# The formation energy, volume per atom and bulk modulus of crystals of space group Pmm2

We calculated the formation energy, volume per atom and bulk modulus for 12 crystals of space group Pmm2 with PET-MAD-S 1.6 in UPET. The results are given in the table. Unlike the other columns, the mean atomic mass was not calculated but taken from the chemical formula.

| crystal | formation energy (eV/atom) | volume per atom (Å³) | mean atomic mass (u) | bulk modulus (GPa) |
|---|---|---|---|---|
| InAuPdPt | -0.37 | 16.912 | 153 | 138.92 |
| GeSn2Pb | 0.11 | 33.882 | 129 | 41.61 |
| MgHgTeSe | -0.73 | 31.206 | 108 | 41.85 |
| CuAg2Sn | 0.09 | 17.291 | 99 | 90.59 |
| KYPt2P2 | -0.99 | 20.603 | 97 | 89.54 |
| InCu6Bi | 0.10 | 14.882 | 88 | 96.74 |
| TaWMo2P4 | -0.68 | 14.764 | 85 | 199.07 |
| HfTiTa2N4 | -1.63 | 10.529 | 81 | 257.09 |
| RbLaAl2Ge2 | -0.36 | 26.023 | 71 | 52.86 |
| GaBAsP | -0.18 | 16.709 | 47 | 104.43 |
| AlGaAsN | -0.47 | 16.053 | 46 | 107.46 |
| TiV2MoSi8 | -0.33 | 13.256 | 39 | 151.14 |

Of all entries, HfTiTa2N4 had the highest bulk modulus (257.09 GPa) and GeSn2Pb the lowest bulk modulus (41.61 GPa). As a rule, though not without exceptions, the crystals with the larger volume per atom were those with the lower bulk modulus. One exception was InAuPdPt. Its volume per atom of 16.912 Å³ was larger than the 14.882 Å³ of InCu6Bi, but its bulk modulus of 138.92 GPa was higher than the 96.74 GPa of InCu6Bi.